The values in this table are calculated ionisation energy, electron affinity and band gap for 10 films that contain nitrogen, obtained with r2SCAN as implemented in VASP. Geometries were taken from a prior relaxation with PBEsol.

```
crystal          crystal structure                     film  ionisation energy (eV)  electron affinity (eV)  band gap (eV)
YScN2(110)                  P4/mmm                    7.0 Å                   3.230                     2.7           0.50
Sc2GaN3(001)                I4/mmm                   19.7 Å                   3.584                     2.9           0.65
GaN(001)                 rock salt                    8.4 Å                   4.787                     4.0           0.75
Sc3AlN4(100)                I4/mmm                    4.4 Å                   3.565                     2.2           1.32
ZnCd3Ge4N8(010)                  –  14 Å, Zn at the surface                   6.340                     4.9           1.39
La2Si3N4O3(100)            P-42_1m                   11.7 Å                   4.153                     1.9           2.28
Ga2AsN(11-20)                 P3m1                    3.6 Å                   5.531                     3.2           2.37
AlN(110)                         –  11 Å, Al at the surface                   5.800                     2.7           3.09
ZrSiN2F2(010)                    –    7 Å, F at the surface                   6.150                     3.0           3.15
BN(11-20)                 wurtzite                    6.4 Å                   6.731                     2.5           4.18
```

Crystals with a higher ionisation energy mostly have a larger band gap as well. Compare ZnCd3Ge4N8(010) and Ga2AsN(11-20): the ionisation energy is 6.340 eV for ZnCd3Ge4N8(010) and 5.531 eV for Ga2AsN(11-20), while the band gap is 1.39 eV and 2.37 eV. So the crystal with the higher ionisation energy here has the smaller band gap. Splitting the table gives a mean band gap of 0.82 eV for the 3 crystals that contain scandium and 2.46 eV for all others.